### Crystals of space group Cmmm: lattice parameter b and effective electron mass

I calculated the lattice parameter b and effective electron mass of 6 crystals of space group Cmmm with LDA. The program used was Quantum ESPRESSO. The results are collected in the table.

```
crystal    b (Å)  electron mass (mₑ)
ScAlIn2N4   8.86               0.253
TiPbO4      6.75               0.292
HfGeO4      6.58               0.360
ScAlGa2N4   8.39               0.214
BaZr2PbO6   8.26               0.583
TiSiO4      6.24               0.827
```

The effective electron mass and the lattice parameter b seem to move in opposite directions. There may be exceptions to this. One exception can be seen when ScAlIn2N4 is compared with ScAlGa2N4. ScAlIn2N4 has the larger effective electron mass, 0.253 mₑ against 0.214 mₑ. But its lattice parameter b is larger, 8.86 Å against 8.39 Å. The largest effective electron mass in the table belongs to TiSiO4 (0.827 mₑ). The smallest effective electron mass belongs to ScAlGa2N4 (0.214 mₑ).

Some of these crystals exist only on paper. Calculations like ours cannot show whether all of them can be made.